## Formation energy and volume per atom of crystals of four elements

Here you will find 9 crystals of four elements, each with its formation energy and volume per atom as calculated in VASP 6.6.1 at the rSCAN level.

| crystal | formation energy (eV/atom) | volume per atom (Å³) |
|---|---|---|
| GaHgSbTe (R3m) | -0.2105 | 32.0 |
| AlIn2Sb2N (I-4m2) | 0.0528 | 25.7 |
| NaLaTi2Se6 (Amm2) | -1.3591 | 25.4 |
| Mg4PbAs2P2 (P4/mmm) | -0.3522 | 24.5 |
| Ga3In2Sb3N8 (Pm) | 0.0524 | 15.0 |
| Ba2ZrSnO6 (Fm-3m) | -3.1054 | 14.4 |
| ZrSnPb2O6 (Fm-3m) | -2.1803 | 13.9 |
| Ca2ZrSnO6 (Fm-3m) | -2.9409 | 13.4 |
| TaAlGe2O6 (P4/mmm) | -2.1403 | 11.4 |

Looking at the volume per atom, TaAlGe2O6 is at the low end of the table with 11.4 Å³ and GaHgSbTe at the high end with 32.0 Å³. As a rule, the formation energy and the volume per atom go up together here, though not in every case. TaAlGe2O6 does not fit this tendency. Its formation energy is higher than that of Ba2ZrSnO6 (-2.1403 eV/atom against -3.1054 eV/atom), yet its volume per atom is smaller (11.4 Å³ against 14.4 Å³). Likewise, Ga3In2Sb3N8 does not follow the pattern relative to NaLaTi2Se6. Its formation energy is higher (0.0524 eV/atom, compared with -1.3591 eV/atom for NaLaTi2Se6), and yet its volume per atom of 15.0 Å³ is smaller than the value of 25.4 Å³ for NaLaTi2Se6. Splitting the table helps here: 4 crystals contain oxygen, with a mean volume per atom of 13.3 Å³, against 24.5 Å³ for the others.